Calculated substitution energy, change in volume per atom and distance to the site's neighbours for phosphorus-doped crystals

The table lists the substitution energy, change in volume per atom and distance to the site's neighbours of 12 phosphorus-doped crystals, calculated with PET-MAD-S 1.6 in UPET.

| crystal | crystal structure | defect | substitution energy (eV) | change in volume (%) | mean distance to neighbours (Å) |
|---|---|---|---|---|---|
| ThGeTe | I4/mmm | P-doped, cell of 30 atoms | 0.8 | −1.57 | 3.43 |
| Sn | P6_3/mmc | P-doped, cell of 36 atoms | 0.4 | −1.15 | 2.69 |
| SiGe3Sn2 | P3m1 | P-doped, cell of 24 atoms | −0.1 | −0.62 | 2.54 |
| HgTe | zinc blende | P-doped, cell of 32 atoms | 1.1 | −2.42 | 2.49 |
| Si5Ge9 | R3m | P-doped, cell of 42 atoms | 0.4 | −0.29 | 2.41 |
| AlAs | wurtzite | P-doped, cell of 48 atoms | −0.2 | −0.45 | 2.40 |
| TaCu3Te4 | P-43m | P-doped, cell of 32 atoms | 0.5 | −1.72 | 2.32 |
| Nb2C | CdI2 type | P-doped, −1% biaxial strain in the (0001) plane, cell of 27 atoms | 1.2 | 0.77 | 2.32 |
| Ti2C | R-3m | P-doped, cell of 36 atoms | 0.9 | 2.02 | 2.31 |
| Cu2ZnSnS4 | I-4 | P-doped, cell of 32 atoms | 1.2 | 0.14 | 2.30 |
| WB3 | R-3m | P-doped, cell of 32 atoms | 2.9 | 2.67 | 1.88 |
| Si5Ge2C3 | Cm | P-doped, cell of 30 atoms | 0.1 | 0.09 | 1.84 |

Crystals with a larger change in volume per atom mostly have a smaller distance to the site's neighbours. P-doped SiGe3Sn2 breaks the pattern relative to P-doped TaCu3Te4. Its change in volume per atom is larger (−0.62 % against −1.72 %), and still its distance to the site's neighbours is larger (2.54 Å against 2.32 Å). The change in volume per atom ranges from −2.42 % for P-doped HgTe to 2.67 % for P-doped WB3. Crystals that contain tellurium (3 of them) reach a mean change in volume per atom of −1.90 %, against 0.35 % for the rest. The defect energies are for neutral defects, with atoms exchanged with the pure elements.